Below are 17 point defects in crystals that contain sulfur with their density of states near the Fermi level, change in volume per atom and distance to the site's neighbours. All values were calculated with PBE+D3(BJ) using the unnamed plane-wave code.

| crystal | crystal structure | defect | DOS within 0.4 eV of the Fermi level (states/eV per atom) | change in volume (%) | mean distance to neighbours (Å) |
|---|---|---|---|---|---|
| TaWSeS3 | P3m1 | 25% Nb | 0.351 | -0.04 | 2.51 |
| NbMoSe2S2 | P-6m2 | Sb-doped, cell of 24 atoms | 0.337 | 0.28 | 2.94 |
| Sn2TeSeS2 | P3m1 | P-doped, cell of 36 atoms | 0.259 | -0.51 | 2.60 |
| Pd2Te2SeS | P3m1 | I-doped, cell of 36 atoms | 0.483 | 1.95 | 2.73 |
| ZrPtSe2S2 | P-3m1 | Sb-doped, cell of 48 atoms | 0.180 | -0.12 | 2.92 |
| TiNbW2Se4S4 | P-6m2 | 25% Sb | 0.549 | 0.55 | 2.91 |
| ReSnS4 | P-6m2 | Se-doped, cell of 24 atoms | 0.348 | 0.81 | 2.58 |
| TaMoS4 | P-6m2 | 14.3% Sb | 0.224 | 1.48 | 2.58 |
| TaMo3S8 | P-6m2 | 3.12% N | 0.173 | -0.38 | 2.01 |
| Ge5Se3S7 | P3m1 | 14.3% Cl | 0.247 | 2.09 | 2.65 |
| VMoS4 | P-6m2 | Cl-doped, cell of 24 atoms | 0.416 | -1.39 | 2.45 |
| NbSnSeS3 | P3m1 | 16.7% Cl | 0.384 | 1.68 | 2.62 |
| PdS2 | Pbca | Rh-doped, cell of 24 atoms | 0.588 | -8.12 | 2.40 |
| WMo3Te7S | Pm | As-doped, cell of 48 atoms | 0.335 | -0.41 | 2.54 |
| GeSeS | P3m1 | 12.5% P | 0.290 | -3.99 | 2.48 |
| TiTaMo2S8 | Pmm2 | As-doped, cell of 48 atoms | 0.507 | 0.26 | 2.73 |
| Pt2TeSe2S | Pm | P-doped, cell of 24 atoms | 0.286 | -1.18 | 2.44 |

No clear link between the distance to the site's neighbours and the density of states near the Fermi level appears in these data. A similar distance to the site's neighbours does not mean a similar density of states near the Fermi level. For Sb-doped NbMoSe2S2 and TiNbW2Se4S4 with 25% Sb the distance to the site's neighbours is 2.94 Å and 2.91 Å, but the density of states near the Fermi level is 0.337 states/eV per atom and 0.549 states/eV per atom.